### Crystals that contain arsenic compared by band gaps

For 8 crystals that contain arsenic, the band gaps were calculated in SIESTA 5.4.2 at the PBEsol+D3 level and are listed below. Before these calculations, all structures were relaxed using PBEsol. No calculation is behind the mean atomic mass. It is fixed by the formula.

```
crystal      structure  band gap (eV)  mean atomic mass (u)
Al5As3P2           R3m          1.222                 42.16
AlGaIn2AsP3         Cm          1.126                 61.77
Al3SbAsP          Imm2          1.012                 51.43
Ga5As3P2           R3m          0.988                 63.53
AlGa5As4P2          R3          0.907                 61.44
AlGaIn2As3P         Cm          0.576                 72.76
AlGa3SbAs3          Cm          0.452                 72.83
In5As3P2           R3m          0.000                 86.08
```

Mean atomic mass and band gap tend to move in opposite directions here, with some exceptions. Compare AlGaIn2AsP3 with Al3SbAsP. The mean atomic mass of AlGaIn2AsP3 is higher (61.77 u against 51.43 u), yet its band gap (1.126 eV) is larger than that of Al3SbAsP (1.012 eV).

Of the crystals in the table, 3 contain indium. Their mean band gap is 0.567 eV, compared with 0.916 eV for the remainder. The largest band gap in the table belongs to Al5As3P2 (1.222 eV), the smallest to In5As3P2 (0.000 eV). Whether every crystal listed here can actually be made is not something these calculations establish. Some of them exist only on paper.